The table gives outward shift of the neighbours and maximum shift of a host atom for 15 point defects in crystals that contain nitrogen, calculated with PET-OMAD-S in UPET 0.3.1.

| crystal | crystal structure | defect | mean outward shift of neighbours (Å) | max. shift of a host atom (Å) |
|---|---|---|---|---|
| YInN2 | P4/mmm | N vacancy (next to 2 In and 4 Y), cell of 31 atoms | 0.02 | 0.10 |
| HfTi2N3 | P-3m1 | Hf-on-Ti antisite, cell of 24 atoms | 0.04 | 0.05 |
| LiTa2InN4 | I-4m2 | Ta-on-Li antisite, cell of 32 atoms | 0.00 | 0.11 |
| Zr2Hf3N5 | Immm | Zr-on-Hf antisite (site 2 of 2), cell of 30 atoms | 0.04 | 0.04 |
| WN | P6_3/mmc | W vacancy (site 2 of 2), cell of 31 atoms | 0.00 | 0.10 |
| TaNbN | P3m1 | Nb-on-Ta antisite, cell of 27 atoms | 0.02 | 0.02 |
| TaN | NiAs type | Ta vacancy, cell of 35 atoms | 0.05 | 0.14 |
| ZrHfCN | R3m | Zr-on-Hf antisite, +2% biaxial strain in the (0001) plane, cell of 28 atoms | 0.02 | 0.03 |
| ZrHfTiN3 | P3m1 | N vacancy (next to 3 Ti and 3 Zr), cell of 23 atoms | 0.07 | 0.10 |
| ZrTiNbN3 | Imm2 | Nb-on-Zr antisite, cell of 30 atoms | 0.00 | 0.11 |
| WMoN2 | P-6m2 | W vacancy, +1% biaxial strain in the (0001) plane, cell of 35 atoms | 0.06 | 0.14 |
| TaWMo2N4 | P3m1 | Mo-on-W antisite, cell of 32 atoms | 0.01 | 0.07 |
| YAl6GaN8 | Pm | N vacancy (site 7 of 8), cell of 31 atoms | −0.03 | 0.08 |
| Y2Sc2InN5 | C2/m | Y-on-Sc antisite, cell of 30 atoms | 0.07 | 0.08 |
| Ti4Al2CN | P-3m1 | N vacancy, cell of 31 atoms | 0.05 | 0.05 |

Mean maximum shift of a host atom: 0.06 Å for the 4 crystals that contain hafnium, 0.09 Å for the rest. There is no clear relation between the maximum shift of a host atom and the outward shift of the neighbours in this table.